Using PET-OMat-S+D3(BJ) in UPET, we calculated the mean nearest-neighbour distance, formation energy and density of 10 crystals of space group Pm, which the table below summarizes.

```
crystal       mean nearest-neighbour distance (Å)  formation energy (eV/atom)  density (g/cm³)
Mg2PbI3Br3                                  2.879                      -1.369             4.96
Be4IBr6Cl                                   2.168                      -1.232             3.48
Si3Ge3N8                                    1.763                      -0.725             4.30
Mg4Zn4Te5Se3                                2.576                      -0.681             4.55
MgCdHg2SeS3                                 2.515                      -0.596             5.77
Zn3HgSe4                                    2.475                      -0.513             6.10
InBi2SbTe6                                  3.031                      -0.206             7.35
Sb4Te3Se3                                   2.775                      -0.167             6.28
AlGa2BAs4                                   2.275                      -0.130             4.86
Sb3AsTe4Se2                                 2.851                      -0.116             6.39
```

Where the density is higher, the mean nearest-neighbour distance is usually larger too. Compared with Mg2PbI3Br3, Zn3HgSe4 has a higher density (6.10 g/cm³ against 4.96 g/cm³) but a smaller mean nearest-neighbour distance (2.475 Å against 2.879 Å), contrary to the trend. The mean nearest-neighbour distance spans from 1.763 Å for Si3Ge3N8 to 3.031 Å for InBi2SbTe6.